In the table, 8 crystals that contain rubidium are listed together with their band gaps, obtained from HSE06 calculations performed in PySCF. All structures were relaxed beforehand with r2SCAN, and these geometries were kept for the present calculations. Unlike the other columns, the mean atomic mass is obtained directly from the composition.

| crystal | band gap (eV) | mean atomic mass (u) |
|---|---|---|
| RbClO3 (R3m) | 6.851 | 34 |
| RbSrCO3F (P-6m2) | 6.071 | 36 |
| RbCl (rock salt) | 6.179 | 60 |
| Rb2S (antifluorite) | 3.040 | 68 |
| RbBr (rock salt) | 5.432 | 83 |
| Rb2Se (antifluorite) | 2.752 | 83 |
| Rb2Te (antifluorite) | 2.594 | 100 |
| RbI (rock salt) | 4.696 | 106 |

When the crystals are compared in pairs, the one with the larger band gap usually has the lower mean atomic mass. Compare RbI and Rb2Se: the band gap is larger for RbI (4.696 eV against 2.752 eV), whereas the mean atomic mass of RbI is higher (106 u against 83 u). This does not follow the tendency. Descending the group for the exchanged element (RbCl 6.179 eV, RbBr 5.432 eV, RbI 4.696 eV), each step lowers the band gap. The smallest band gap was calculated for Rb2Te, 2.594 eV, whereas RbClO3 reaches the largest band gap in the set, 6.851 eV.